Calculated minimum direct gap and effective electron mass of crystals that contain calcium

For 11 crystals that contain calcium, the table gives the minimum direct gap and effective electron mass as calculated with PBEsol in GPAW. All structures used here had first been relaxed with r2SCAN. The mean atomic mass is not a result of the calculations but follows directly from the formula.

| crystal | structure | mean atomic mass (u) | minimum direct gap (eV) | electron mass (mₑ) |
|---|---|---|---|---|
| CaMg2CdTe4 | Cm | 89 | 1.680 | 0.163 |
| CaMg2CdSe4 | Cm | 65 | 1.838 | 0.178 |
| CaMg2CdS4 | Cm | 41 | 2.433 | 0.244 |
| CaMg2CdO4 | Cm | 33 | 1.865 | 0.307 |
| CsCaIBr2 | P4/mmm | 92 | 4.240 | 0.314 |
| SrCaSn2O6 | Imm2 | 46 | 2.166 | 0.353 |
| BaCaTi2O6 | P4/mmm | 37 | 2.068 | 0.559 |
| Ca3SeS2 | P-6m2 | 44 | 2.533 | 0.578 |
| SrCaHf2O6 | Imm2 | 58 | 4.075 | 0.636 |
| CaHfAl2O6 | R32 | 37 | 3.918 | 0.719 |
| CaCl2 | rutile | 37 | 5.221 | 0.919 |

No crystal here exceeds CaCl2 in effective electron mass, and none falls below CaMg2CdTe4. The minimum direct gap and the effective electron mass mostly rise together: crystals with a larger minimum direct gap usually show a larger effective electron mass. Compare CsCaIBr2 and Ca3SeS2: the first has the larger minimum direct gap, 4.240 eV against 2.533 eV, but its effective electron mass is smaller, 0.314 mₑ against 0.578 mₑ. Among the crystals, 4 contain cadmium. Their effective electron masses average 0.223 mₑ, those of the others 0.583 mₑ.